# Results for crystals of space group Cc that contain oxygen: lattice parameter c, shear modulus and lattice parameter b

The table below lists the lattice parameter c, shear modulus and lattice parameter b of 6 crystals of space group Cc that contain oxygen. All values were calculated with PBE in VASP 6.6.1.

| crystal | c (Å) | shear modulus (GPa) | b (Å) |
|---|---|---|---|
| Ge2CSO | 5.743 | 35 | 6.495 |
| HfGeN2O | 5.461 | 33 | 6.230 |
| ZrSiN2O | 5.380 | 48 | 5.727 |
| SiSnN2O | 5.259 | 49 | 5.998 |
| TiSiN2O | 5.127 | 46 | 5.845 |
| SnCO4 | 4.057 | 24 | 8.627 |

The shear modulus and the lattice parameter b vary largely in opposite directions: a higher shear modulus usually coincides with a smaller lattice parameter b. One deviation concerns Ge2CSO and HfGeN2O. The shear modulus is higher for Ge2CSO, at 35 GPa against 33 GPa, but the lattice parameter b of Ge2CSO, 6.495 Å, is larger than that of HfGeN2O, 6.230 Å. Of all the entries, SiSnN2O shows the highest shear modulus (49 GPa), while SnCO4 shows the lowest shear modulus (24 GPa).